The table below lists the calculated electron affinity, band gap and surface energy of 10 films that contain gallium, obtained with PBE in CP2K.

| crystal | crystal structure | film | electron affinity (eV) | band gap (eV) | surface energy (J/m²) |
|---|---|---|---|---|---|
| GaIn2As2P(100) | I-4m2 | 4.2 Å | 3.865 | 1.328 | 0.41 |
| GaInTe2(11-20) | R-3m | 4.3 Å | 4.664 | 0.600 | 0.12 |
| Al3GaIn2N6(10-10) | P31m | 14.8 Å | 3.906 | 1.301 | 1.45 |
| Al3Ga2Sb5(11-20) | R3m | 8.8 Å | 4.033 | 0.755 | 0.49 |
| LiGaSe2(11-20) | R3m | 8.1 Å | 4.393 | 1.334 | 0.20 |
| GaInN2(100) | Pmn2_1 | 8.5 Å | 4.740 | 0.735 | 1.24 |
| AlGaInP3(010) | Imm2 | 4.0 Å | 3.863 | 1.726 | 0.59 |
| Ga2InAs2P(11-20) | P3m1 | 10.3 Å | 3.945 | 0.952 | 0.48 |
| GaAlP2(11-20) | R3m | 5.8 Å | 5.067 | 0.548 | 0.88 |
| AlGa4As5(010) | Cm | 8.2 Å | 3.780 | 1.132 | 0.59 |

There is a general trend for the electron affinity to be smaller where the band gap is larger. LiGaSe2(11-20) does not fit this tendency: its band gap is larger than that of AlGa4As5(010) (1.334 eV against 1.132 eV), yet its electron affinity is larger (4.393 eV against 3.780 eV). The largest band gap in the table belongs to AlGaInP3(010) (1.726 eV), and the smallest to GaAlP2(11-20) (0.548 eV).